# Computed formation energy and elastic constant C11: crystals of three elements

Using MACE with MACE-MPA-0+D3(BJ), we computed formation energy and elastic constant C11 for 9 crystals of three elements. The values follow. The mean atomic mass is taken from the formula rather than computed.

| crystal | formation energy (eV/atom) | C11 (GPa) | mean atomic mass (u) |
|---|---|---|---|
| Al4Se3S (P3m1) | −0.712 | 98.2 | 47 |
| NaTaO3 (P4/mbm) | −2.857 | 230.9 | 50 |
| Si4SnC5 (I-4m2) | −0.083 | 422.4 | 29 |
| B2PN (P-6m2) | 0.056 | 481.2 | 17 |
| BiSb5Se6 (P3m1) | −0.283 | 73.0 | 108 |
| MgGeN2 (R3m) | −0.545 | 248.8 | 31 |
| In2SeS (P-3m1) | −0.550 | 73.7 | 85 |
| Li2NiH4 (I4/mmm) | −0.326 | 112.1 | 11 |
| ZrPtS4 (P-3m1) | −1.022 | 156.9 | 69 |

B2PN shows the highest elastic constant C11 here (481.2 GPa), while BiSb5Se6 shows the lowest (73.0 GPa). Where the elastic constant C11 is higher, the mean atomic mass is usually lower. An exception: MgGeN2 has the higher elastic constant C11 (248.8 GPa against 112.1 GPa for Li2NiH4) but a higher mean atomic mass (31 u against 11 u). The 3 crystals that contain selenium have a mean elastic constant C11 of 81.6 GPa, the others one of 275.4 GPa.